Minimum direct gaps of crystals of space group Pm

The table below lists the minimum direct gaps of 12 crystals of space group Pm, calculated with PBE0@PBE in GPAW. The starting point for these calculations was a set of structures already relaxed with rev-vdW-DF2. The mean atomic mass listed in the table follows from the formula of each crystal and does not depend on the calculations.

```
crystal      minimum direct gap (eV)  mean atomic mass (u)
Ge8Te2Se5S                      1.44                  78.9
GeSnTeSe                        1.57                  99.5
Ge8TeSe4S3                      1.64                  70.0
Mo4Te7S                         1.85                 109.1
GeSnSeS                         1.87                  75.6
WMoSeS3                         2.71                  75.8
Zn5Sn3TeSe7                     2.72                  85.2
WSiP2O8                         3.21                  33.5
Zn3SnS4                         3.49                  55.4
WSiBi2O8                        4.13                  63.2
WSiSb2O8                        4.44                  48.6
WSiAs2O8                        4.48                  40.8
```

In most cases, a crystal with a higher mean atomic mass has a smaller minimum direct gap, though this should be read as a tendency rather than a strict rule. The tendency does not hold for Zn5Sn3TeSe7 and Ge8TeSe4S3. With a higher mean atomic mass (85.2 u against 70.0 u), Zn5Sn3TeSe7 still has a larger minimum direct gap (2.72 eV against 1.64 eV). We see the same kind of departure in Mo4Te7S and Ge8Te2Se5S. Of the two, Mo4Te7S has the higher mean atomic mass, with 109.1 u against 78.9 u for Ge8Te2Se5S, and yet the minimum direct gap of Mo4Te7S, 1.85 eV, is larger than that of Ge8Te2Se5S, 1.44 eV.